## Table of lattice parameter b and lattice parameter c for crystals of space group P1 that contain sulfur

Below are 10 crystals of space group P1 that contain sulfur. Their lattice parameter b and lattice parameter c come from calculations with PBE in SIESTA 5.4.2.

```json
[
  {"crystal": "AlGaIn2Se4S2", "b (Å)": 6.678, "c (Å)": 7.098},
  {"crystal": "AlGaIn2SeS5", "b (Å)": 6.496, "c (Å)": 6.910},
  {"crystal": "ZrVTeS7", "b (Å)": 5.815, "c (Å)": 6.391},
  {"crystal": "Mg3Zn3Hg2Se4S4", "b (Å)": 8.298, "c (Å)": 8.305},
  {"crystal": "MgZn2HgSe2S2", "b (Å)": 8.260, "c (Å)": 8.260},
  {"crystal": "Mg5ZnHg2Se4S4", "b (Å)": 8.371, "c (Å)": 8.373},
  {"crystal": "AlGaIn2Se3S3", "b (Å)": 6.613, "c (Å)": 7.037},
  {"crystal": "Zn3CdHg2S6", "b (Å)": 7.006, "c (Å)": 7.013},
  {"crystal": "InAgTeS", "b (Å)": 7.589, "c (Å)": 8.908},
  {"crystal": "Zn3Cd2HgS6", "b (Å)": 6.999, "c (Å)": 7.004}
]
```

Mg5ZnHg2Se4S4 has the largest lattice parameter b in the table, at 8.371 Å. ZrVTeS7 has the smallest lattice parameter b, at 5.815 Å. There is a trend in the table. Crystals with a larger lattice parameter b tend to have a larger lattice parameter c. The trend does not hold for Mg3Zn3Hg2Se4S4 and InAgTeS. Mg3Zn3Hg2Se4S4 has a lattice parameter b of 8.298 Å and InAgTeS one of 7.589 Å. Still, the lattice parameter c of Mg3Zn3Hg2Se4S4 is smaller: 8.305 Å against 8.908 Å.